## Table of mean nearest-neighbour distance, minimum optical phonon frequency and maximum zone-centre phonon frequency without LO shift for crystals that contain indium

We use CP2K to calculate, with LDA, the mean nearest-neighbour distance, minimum optical phonon frequency and maximum zone-centre phonon frequency without LO shift of 12 crystals that contain indium. The table collects the results.

<table>
<tr><th>crystal</th><th>structure</th><th>mean nearest-neighbour distance (Å)</th><th>min. optical phonon at Γ (cm⁻¹)</th><th>max. phonon at Γ, no LO shift (cm⁻¹)</th></tr>
<tr><td>YIn3</td><td>Cu3Au type</td><td>3.191</td><td>93.7</td><td>171.01</td></tr>
<tr><td>ScInGeTe4</td><td>R3m</td><td>2.833</td><td>21.8</td><td>243.39</td></tr>
<tr><td>In2Se3</td><td>R-3m</td><td>2.695</td><td>-43.7</td><td>197.42</td></tr>
<tr><td>In2Se2S</td><td>P-3m1</td><td>2.659</td><td>-123.2</td><td>225.29</td></tr>
<tr><td>In4SbAs2P</td><td>Pmm2</td><td>2.599</td><td>40.9</td><td>311.61</td></tr>
<tr><td>InTlS3</td><td>R3m</td><td>2.594</td><td>-62.2</td><td>270.36</td></tr>
<tr><td>In2SeS</td><td>P-6m2</td><td>2.567</td><td>18.7</td><td>282.31</td></tr>
<tr><td>Al3InAs4</td><td>P-4m2</td><td>2.463</td><td>57.4</td><td>382.38</td></tr>
<tr><td>Al2In2SbP3</td><td>Pm</td><td>2.454</td><td>22.7</td><td>380.63</td></tr>
<tr><td>InBSb2</td><td>P-4m2</td><td>2.448</td><td>48.8</td><td>506.21</td></tr>
<tr><td>AlIn2Sb2N</td><td>I-4m2</td><td>2.432</td><td>35.3</td><td>370.05</td></tr>
<tr><td>Al2GaInN4</td><td>P3m1</td><td>1.918</td><td>84.4</td><td>801.00</td></tr>
</table>

On the whole, the crystals with the larger mean nearest-neighbour distance have the lower maximum zone-centre phonon frequency without LO shift. The tendency fails for Al3InAs4 against AlIn2Sb2N: the mean nearest-neighbour distance of Al3InAs4 is larger (2.463 Å versus 2.432 Å), and still its maximum zone-centre phonon frequency without LO shift is higher (382.38 cm⁻¹ versus 370.05 cm⁻¹).

When the table shows a frequency below zero, it reports an imaginary mode. That mode signals that the structure is not stable as it stands.